We calculated the density of states near the Fermi level, surface energy and work function of 7 films with (100) faces with LDA, using CP2K, and collected the results in the table.

```
crystal        crystal structure    film  DOS within 0.2 eV of the Fermi level (states/eV per atom)  surface energy (J/m²)  work function (eV)
CoNiSi4(100)                Pmmn   3.8 Å                                                       0.44                    1.9                 4.8
ZrTiN(100)                Pmn2_1   6.4 Å                                                       1.01                    2.7                 3.3
CaCo2P2(100)              I4/mmm   7.6 Å                                                       0.51                    1.7                 4.3
Al6Ga(100)                  C2/m  14.1 Å                                                       0.41                    1.0                 4.0
TiAl2Cu(100)              Pmn2_1   4.1 Å                                                       0.86                    1.8                 4.5
ZrCuSiAs(100)             P4/nmm   5.5 Å                                                       0.70                    2.1                 4.8
Ti2SiGe(100)                C2/m   6.5 Å                                                       0.67                    1.3                 3.8
```

There is no clear tendency between density of states near the Fermi level and work function among these crystals. Mean work function: 3.9 eV for the 3 crystals that contain titanium, 4.5 eV for all others.